# Table of degree of spin polarisation near the Fermi level, net spin moment per atom and density of states near the Fermi level for crystals of three elements

Below are calculated values of degree of spin polarisation near the Fermi level, net spin moment per atom and density of states near the Fermi level for 8 crystals of three elements. All calculations used r2SCAN-L in VASP 6.6.1. Before these calculations, all structures had been relaxed with PBEsol.

```json
[
  {"crystal": "FeCo2Pd", "structure": "P4/mmm", "degree of spin polarisation (%)": 66, "net moment per atom (μB)": 1.628, "DOS within 0.2 eV of the Fermi level (states/eV per atom)": 0.80},
  {"crystal": "Ga2Fe4Co", "structure": "R-3m", "degree of spin polarisation (%)": 25, "net moment per atom (μB)": 1.332, "DOS within 0.2 eV of the Fermi level (states/eV per atom)": 0.67},
  {"crystal": "MnNiGe", "structure": "P6_3/mmc", "degree of spin polarisation (%)": 19, "net moment per atom (μB)": 0.981, "DOS within 0.2 eV of the Fermi level (states/eV per atom)": 0.65},
  {"crystal": "MnNiSn", "structure": "P6_3/mmc", "degree of spin polarisation (%)": 38, "net moment per atom (μB)": 1.161, "DOS within 0.2 eV of the Fermi level (states/eV per atom)": 0.60},
  {"crystal": "MnNiSi", "structure": "P6_3/mmc", "degree of spin polarisation (%)": 5, "net moment per atom (μB)": 0.859, "DOS within 0.2 eV of the Fermi level (states/eV per atom)": 0.50},
  {"crystal": "Mn2Al3Co", "structure": "P4/mmm", "degree of spin polarisation (%)": 25, "net moment per atom (μB)": 0.780, "DOS within 0.2 eV of the Fermi level (states/eV per atom)": 0.41},
  {"crystal": "MnGaNi2", "structure": "I4/mmm", "degree of spin polarisation (%)": 11, "net moment per atom (μB)": 1.043, "DOS within 0.2 eV of the Fermi level (states/eV per atom)": 0.39},
  {"crystal": "Gd2CuO4", "structure": "I4/mmm", "degree of spin polarisation (%)": 3, "net moment per atom (μB)": 1.995, "DOS within 0.2 eV of the Fermi level (states/eV per atom)": 0.10}
]
```

Gd2CuO4 has the largest net spin moment per atom in the table, 1.995 μB, and Mn2Al3Co the smallest, 0.780 μB. Sorting by density of states near the Fermi level gives no clear ordering of the net spin moment per atom.